# Volume per atom, formation energy, density and minimum direct gap across crystals that contain hafnium

For 7 crystals that contain hafnium, the volume per atom, formation energy, density and minimum direct gap were computed at the r2SCAN level with VASP. The table gives the results.

```
crystal            volume per atom (Å³)  formation energy (eV/atom)  density (g/cm³)  minimum direct gap (eV)
ZrHfO4 (P4/mmm)                   10.82                       −3.80              8.5                     3.90
Sr2HfTiO6 (I4/m)                  12.77                       −3.60              6.5                     3.14
La2MgHfO6 (R-3)                   12.98                       −3.71              7.4                     5.09
NaHf2BiO6 (Fm-3m)                 13.50                       −2.78              8.4                     1.41
SrHf2PbO6 (Fm-3m)                 13.87                       −3.28              9.0                     3.72
ZrHfS4 (Pmmn)                     20.56                       −1.56              5.4                     1.18
HfPb2Se4 (I4/mmm)                 28.90                       −0.81              7.5                     0.70
```

Crystals with a larger volume per atom mostly have a higher formation energy as well. La2MgHfO6 and Sr2HfTiO6 go against this tendency. La2MgHfO6 has the larger volume per atom (12.98 Å³ against 12.77 Å³), yet its formation energy, −3.71 eV/atom, is lower than that of Sr2HfTiO6, −3.60 eV/atom. The volume per atom is largest for HfPb2Se4 at 28.90 Å³ and smallest for ZrHfO4 at 10.82 Å³.